The table below covers 6 crystals of space group P-6m2 that contain oxygen. The density, band gap and lattice parameter a in it were calculated with AM05, using SIESTA.

```
crystal,density (g/cm³),band gap (eV),a (Å)
ScAlBi2O6,7.0,1.213,3.60
In4SeSO4,6.8,0.000,3.70
La2ScAlO6,5.2,3.288,3.75
ScAlIn2O6,5.5,2.104,3.38
Y2ScAlO6,4.5,3.148,3.53
BaSrO2,5.8,2.653,3.66
```

There's a tendency here in the other direction. Where the band gap is larger, the density is usually lower. Not every crystal fits, though. ScAlBi2O6 has a band gap of 1.213 eV against 0.000 eV for In4SeSO4, but its density, at 7.0 g/cm³, is higher than the 6.8 g/cm³ of In4SeSO4. The band gap spans from 0.000 eV for In4SeSO4 up to 3.288 eV for La2ScAlO6.